Crystals that contain oxygen: volume per atom and density

Listed below are 17 crystals that contain oxygen with their volume per atom and density, as obtained from PET-OMAD-S+D3(BJ) calculations in UPET 0.3.1.

| crystal | volume per atom (Å³) | density (g/cm³) |
|---|---|---|
| MgZn7O8 (Cm) | 11.6 | 5.454 |
| WO2 (R3m) | 11.3 | 10.579 |
| YNbO4 (C2/m) | 14.9 | 4.555 |
| BaCaTi2O6 (Fm-3m) | 11.7 | 5.225 |
| SrTiO3 (P4/mbm) | 11.5 | 5.285 |
| Cs4LiV2AgO8 (Cm) | 18.3 | 4.972 |
| TeO3 (C2/m) | 14.2 | 5.138 |
| Ba2YTaO6 (Fm-3m) | 14.6 | 7.265 |
| ZnBeO2 (P3m1) | 9.0 | 4.881 |
| CaSeO4 (I4_1/a) | 12.0 | 4.233 |
| SrNiO3 (P6_3mc) | 11.4 | 5.636 |
| Hf3GeO8 (Immm) | 11.5 | 8.867 |
| ZrO2 (Pca2_1) | 11.0 | 6.197 |
| KNbO3 (P4mm) | 12.6 | 4.763 |
| Ag2O (Pn-3m) | 16.9 | 7.597 |
| LiCoO2 (R-3m) | 7.7 | 5.284 |
| BaSrHf2O6 (P4/mmm) | 13.8 | 8.163 |

- In this table, the volume per atom does not follow the density in any clear way.
- Densities are derived by dividing the mean atomic mass by the volume per atom and multiplying by 1.6605, the mass being given in u, the volume in Å³ and the density in g/cm³.
- Cs4LiV2AgO8 and ZnBeO2 have nearly the same density (4.972 g/cm³ and 4.881 g/cm³), but clearly different values of the volume per atom (18.3 Å³ and 9.0 Å³).